Computed maximum atomic spin moment and gap between filled and empty levels for point defects in crystals that contain nitrogen

Calculations with r2SCAN+rVV10, performed in VASP, provide the maximum atomic spin moment and gap between filled and empty levels of the 14 point defects in crystals that contain nitrogen shown below. Structural relaxation preceded the calculations and was carried out with r2SCAN.

```
crystal,crystal structure,defect,max. spin moment of an atom (μB),gap between filled and empty levels (eV)
SiGe2Sn3N8,Pm,16.7% V,0.95,0.15
Si3N4,P6_3/m,"Nb-doped, cell of 42 atoms",0.68,0.87
InN,wurtzite,"In vacancy, cell of 35 atoms",0.54,0.00
BN,wurtzite,"B vacancy, cell of 47 atoms",0.47,1.10
Ge3N4,I-43d,"C-doped, cell of 28 atoms",0.41,1.64
Si5GeN8,Pm,20% Ga,0.41,0.00
B2PN,R3m,"P vacancy, cell of 27 atoms",0.39,0.99
AlIn2N3,P3m1,"Hg-doped, cell of 24 atoms",0.38,0.00
ZrBN2Cl,I-4m2,"C-doped, cell of 25 atoms",0.34,1.33
SiGeN2O,Cm,"Sb-doped, cell of 35 atoms",0.23,0.91
Si3GeSn2N8,Pm,"H interstitial, cell of 29 atoms",0.16,0.27
ScAlN2,R-3m,"Hg-doped, cell of 32 atoms",0.14,0.00
Si3Sn3N8,C2,"Al-doped, cell of 28 atoms",0.13,0.00
Zr3Si3N8,R3,"Ge-doped, cell of 28 atoms",0.11,0.27
```

Knowing the gap between filled and empty levels of a crystal in this table gives little indication of its maximum atomic spin moment.